**Films with (11-20) faces that contain nitrogen: ionisation energy and electron affinity**

Below are 7 films with (11-20) faces that contain nitrogen. The ionisation energy and electron affinity shown for them are PBEsol results from CP2K 2026.2. All structures had already been relaxed with PBE. The values here were calculated on those structures.

| crystal | crystal structure | film | ionisation energy (eV) | electron affinity (eV) |
|---|---|---|---|---|
| AlIn4Sb3N2(11-20) | R3m | 8.3 Å | 4.5 | 4.343 |
| AlN(11-20) | wurtzite | 7.8 Å | 5.8 | 3.151 |
| ScAlGaN3(11-20) | P3m1 | 9.2 Å | 4.5 | 3.371 |
| ZnGeN2(11-20) | P3m1 | 6.4 Å | 5.4 | 5.041 |
| Al3GaPN3(11-20) | P3m1 | 6.6 Å | 5.0 | 3.560 |
| In3SbAsN(11-20) | P3m1 | 4.2 Å | 5.2 | 3.930 |
| Ga3AlN4(11-20) | P3m1 | 4.8 Å | 5.6 | 4.286 |

ZnGeN2(11-20) has the largest electron affinity here, 5.041 eV. AlN(11-20) has the smallest, 3.151 eV. The electron affinity and the ionisation energy do not track each other here. Knowing one tells you little about the other. AlIn4Sb3N2(11-20) and Ga3AlN4(11-20) almost match in electron affinity: 4.343 eV against 4.286 eV. In ionisation energy they differ clearly: 4.5 eV against 5.6 eV.